## Crystals that contain antimony, calculated shear modulus, elastic constant C11, elastic constant C12 and elastic constant C13

Using CP2K 2026.2 with PBE, we computed the shear modulus, elastic constant C11, elastic constant C12 and elastic constant C13 of 12 crystals that contain antimony. The table gives the values.

| crystal | shear modulus (GPa) | C11 (GPa) | C12 (GPa) | C13 (GPa) |
|---|---|---|---|---|
| B2SbAs (P-4m2) | 100.13 | 252.5 | 16.04 | 55.88 |
| Sr2NbSbO6 (P4/mmm) | 44.65 | 244.8 | 66.69 | 53.33 |
| B3BiSbAs (P3m1) | 81.68 | 208.6 | 40.12 | 28.08 |
| InBSbP (P3m1) | 44.50 | 132.7 | 36.92 | 24.89 |
| Al2GaSbP2 (P3m1) | 38.22 | 117.4 | 39.37 | 30.57 |
| Al4SbAs2P (I-42m) | 39.19 | 101.2 | 46.02 | 46.53 |
| InSbAsN (P3m1) | 18.92 | 89.8 | 68.01 | 34.36 |
| InAlSb2 (R3m) | 23.89 | 77.1 | 25.91 | 21.36 |
| Bi5Sb3 (R3m) | 15.80 | 74.2 | 24.22 | 18.81 |
| In4Sb2AsP (P3m1) | 20.83 | 71.5 | 32.32 | 23.06 |
| In3Sb2As (I-4m2) | 20.49 | 71.3 | 18.14 | 30.54 |
| InSb (wurtzite) | 18.82 | 64.0 | 26.33 | 19.26 |

At the top of the range for elastic constant C13 was B2SbAs with 55.88 GPa. At the bottom was Bi5Sb3 with 18.81 GPa. Crystals with a higher elastic constant C11 mostly had a higher elastic constant C13 as well, though not in every case. The trend did not hold for B3BiSbAs and Al4SbAs2P: B3BiSbAs had the higher elastic constant C11 (208.6 GPa, against 101.2 GPa for Al4SbAs2P), but its elastic constant C13, 28.08 GPa, was lower than that of Al4SbAs2P, 46.53 GPa. For the 6 crystals that contain indium, the mean elastic constant C13 came to 25.58 GPa, compared with 38.87 GPa for the others.